This entry gives the calculated Fermi velocity and density of states near the Fermi level for 9 crystals with the rock-salt structure, obtained with r2SCAN in GPAW 26.7.0. Before these calculations, a relaxation with PBE fixed the crystal structures. The formula of each crystal fixes its mean atomic mass, so this column is not a calculated result.

| crystal | mean Fermi velocity (×10⁵ m/s) | DOS within 0.2 eV of the Fermi level (states/eV per atom) | mean atomic mass (u) |
|---|---|---|---|
| TaC | 9.876 | 0.31 | 96 |
| ZrN | 10.504 | 0.32 | 53 |
| AlAs | 7.355 | 0.37 | 51 |
| CrN | 2.556 | 0.37 | 33 |
| TiN | 7.244 | 0.41 | 31 |
| InSe | 8.265 | 0.50 | 97 |
| InP | 7.031 | 0.51 | 73 |
| VN | 4.452 | 0.84 | 32 |
| FeSe | 2.258 | 1.43 | 67 |

In most pairs of crystals, the one with the higher Fermi velocity has the lower density of states near the Fermi level. Against the trend, the density of states near the Fermi level of InSe is higher than that of CrN, 0.50 states/eV per atom against 0.37 states/eV per atom, although its Fermi velocity is higher, 8.265 ×10⁵ m/s against 2.556 ×10⁵ m/s. Of all entries, ZrN has the highest Fermi velocity (10.504 ×10⁵ m/s) and FeSe the lowest Fermi velocity (2.258 ×10⁵ m/s).